Below are 6 crystals of space group I-4. Their band gap and elastic constant C44 come from PBEsol calculations carried out in ABINIT 10.8.3.

| crystal | band gap (eV) | C44 (GPa) |
|---|---|---|
| ZnAl2Se4 | 2.2 | 36.30 |
| AlGaHgS4 | 1.8 | 34.33 |
| AlGaCdS4 | 2.4 | 33.88 |
| Al2CdSe4 | 2.0 | 30.19 |
| HgAl2Se4 | 1.5 | 29.75 |
| CaIn2Te4 | 1.1 | 7.88 |

- Among these crystals, CaIn2Te4 has the lowest elastic constant C44, 7.88 GPa, while that of ZnAl2Se4 is highest, 36.30 GPa.
- The elastic constant C44 and the band gap tend to rise together: a higher elastic constant C44 usually means a larger band gap.
- The tendency does not hold for ZnAl2Se4 and AlGaCdS4. Although ZnAl2Se4 has the higher elastic constant C44, 36.30 GPa compared with 33.88 GPa, its band gap of 2.2 eV is smaller than the 2.4 eV of AlGaCdS4.